Using the unnamed code with r2SCAN+D4, we computed the band gaps of 14 crystals that contain oxygen. The table summarizes the results. Mean atomic masses come from the chemical formulas, not from the calculations.

```
crystal    structure  mean atomic mass (u)  band gap (eV)
Ag2O           Pn-3m                  77.2           0.26
HgCr2O4       spinel                  52.7           0.77
CaFeSi2O6       C2/c                  24.8           0.79
SnO           Pmn2_1                  67.4           1.73
In2O3       corundum                  55.5           1.84
AgNO3            R3c                  34.0           2.21
SrSnO3         Pm-3m                  50.9           2.28
GeO2          rutile                  34.9           2.60
TeO2        P4_12_12                  53.2           3.45
MgO        CsCl type                  20.2           3.56
ZnAl2O4       spinel                  26.2           4.83
Al2O3           C2/m                  20.4           5.62
MgAl2O4       spinel                  20.3           6.27
BHO2          P2_1/c                  11.0           7.21
```

On the whole, entries whose band gap is larger show a lower mean atomic mass. Compare TeO2 and CaFeSi2O6: TeO2 has the larger band gap, 3.45 eV against 0.79 eV, yet its mean atomic mass of 53.2 u is higher than the 24.8 u found for CaFeSi2O6. In this set, the band gap is largest for BHO2 (7.21 eV) and smallest for Ag2O (0.26 eV). For the 3 crystals that contain aluminium, the mean band gap is 5.57 eV, compared with 2.43 eV for all other entries.